# Values of formation energy, density and volume per atom for a set of crystals of four elements

Below are the calculated formation energy, density and volume per atom of 13 crystals of four elements. The calculations used PBEsol as implemented in VASP. Unlike the other columns, the mean atomic mass needs no calculation. The formula gives it.

| crystal | formation energy (eV/atom) | density (g/cm³) | volume per atom (Å³) | mean atomic mass (u) |
|---|---|---|---|---|
| HfNb2VSi8 (Imm2) | -0.491 | 6.08 | 14.6 | 53.33 |
| HfTi3AlN3 (P-6m2) | -1.636 | 6.94 | 11.7 | 48.89 |
| HfTi2SiO8 (P2/m) | -3.111 | 5.83 | 10.2 | 35.86 |
| NaCuB2Te4 (I422) | 0.205 | 6.01 | 21.4 | 77.32 |
| Rb2CdI2Cl2 (I4/mmm) | -1.472 | 4.08 | 35.4 | 86.86 |
| ScGaIn2O6 (R3) | -2.201 | 6.25 | 11.7 | 44.03 |
| Mg3Si2GeAs6 (P31m) | -0.110 | 3.70 | 24.3 | 54.27 |
| SrLaPd4As4 (C2/m) | -0.868 | 8.23 | 19.2 | 95.19 |
| Zr2HfSiO8 (C222) | -3.272 | 5.69 | 12.6 | 43.08 |
| ZnAg2SnS4 (Aem2) | -0.383 | 4.91 | 22.3 | 66.01 |
| Pb10TeSe5S4 (Amm2) | -0.520 | 8.11 | 27.9 | 136.13 |
| KCuMoN2 (P-4m2) | -0.032 | 4.66 | 16.2 | 45.32 |
| Hf3Fe3Ge2Pb (P-62m) | -0.357 | 12.31 | 15.8 | 117.27 |

There is a trend here. As the mean atomic mass goes up, the volume per atom tends to go up too. Expect some exceptions. The trend does not hold for every pair. Compare Hf3Fe3Ge2Pb with Mg3Si2GeAs6. The mean atomic mass of Hf3Fe3Ge2Pb is 117.27 u, that of Mg3Si2GeAs6 is 54.27 u. But the volume per atom of Hf3Fe3Ge2Pb is smaller, at 15.8 Å³ against 24.3 Å³. Which crystal has the largest volume per atom? It is Rb2CdI2Cl2, at 35.4 Å³. The smallest belongs to HfTi2SiO8, at 10.2 Å³.